The table lists the volume per atom and maximum zone-centre phonon frequency without LO shift of 12 crystals that contain cadmium, all calculated with PBE+D3(BJ) in CP2K 2026.2.

```
crystal	volume per atom (Å³)	max. phonon at Γ, no LO shift (cm⁻¹)
CdAu (CsCl type)	18.54	126.6
CdSnTeSe (Pmm2)	28.19	130.9
CdTe (zinc blende)	35.17	146.6
Cd4Te3Se (P-43m)	33.54	168.1
LiCd2 (P6/mmm)	20.05	218.3
ZnCdTeSe (Pmm2)	28.59	219.5
CdCu2SnSe4 (I-42m)	24.50	220.5
Cd2TeS (P3m1)	29.82	256.9
CdHgS2 (R3m)	25.72	289.3
Cd6SeS5 (P-4m2)	25.90	290.4
CdGeCl6 (R3)	25.20	293.6
CdHgPCl (Pmm2)	28.11	371.8
```

The maximum zone-centre phonon frequency without LO shift does not follow the volume per atom in any clear way here. The mean maximum zone-centre phonon frequency without LO shift is 184.4 cm⁻¹ for the 5 crystals that contain tellurium and 258.6 cm⁻¹ for those that do not. Although the volume per atom of ZnCdTeSe (28.59 Å³) is close to that of CdHgPCl (28.11 Å³), their maximum zone-centre phonon frequencies without LO shift differ clearly: 219.5 cm⁻¹ against 371.8 cm⁻¹. Of the crystals in the table, CdHgPCl has the highest maximum zone-centre phonon frequency without LO shift, at 371.8 cm⁻¹, while CdAu has the lowest, at 126.6 cm⁻¹.